Table of crystals that contain germanium with their volume per atom and longitudinal speed of sound

The table below lists the volume per atom and longitudinal speed of sound of 17 crystals that contain germanium, all calculated with PET-MAD-S 1.6 in UPET.

```
crystal	volume per atom (Å³)	longitudinal speed of sound (km/s)
RuSiGe (P4/nmm)	15.1	5.66
HfSi3Ge2C2 (Cmm2)	16.0	5.46
ZrPtGe2 (Pmn2_1)	18.0	3.95
TiVSi2Ge2 (F222)	14.1	6.94
Ta2Si3Ge (Amm2)	14.7	5.80
Ge3SnPb4 (R3m)	33.7	2.99
Ge2PbS3 (P-3m1)	22.2	4.42
TaNbGe2 (P4/mmm)	17.8	4.73
Si5Ge2Pb5 (Pmm2)	28.8	3.58
ZrGe (rock salt)	20.4	4.90
ZrTaSi2Ge2 (P2)	16.2	5.67
Si3Ge4Sn3 (R3m)	25.5	4.66
Si4GeSn3 (Pm)	25.8	4.92
In4GeSb2Se (I-42m)	32.2	3.59
Cu2GeSe2S (Imm2)	20.5	4.47
GeO2 (rutile)	9.3	8.35
Si3Ge (Fmm2)	21.9	6.72
```

The volume per atom and the longitudinal speed of sound tend to move in opposite directions here. Where the volume per atom is larger, the longitudinal speed of sound is usually lower. Si4GeSn3 and ZrPtGe2 go against it. The volume per atom of Si4GeSn3 is larger than that of ZrPtGe2 (25.8 Å³ and 18.0 Å³), but the longitudinal speed of sound of Si4GeSn3 is higher: 4.92 km/s compared with 3.95 km/s.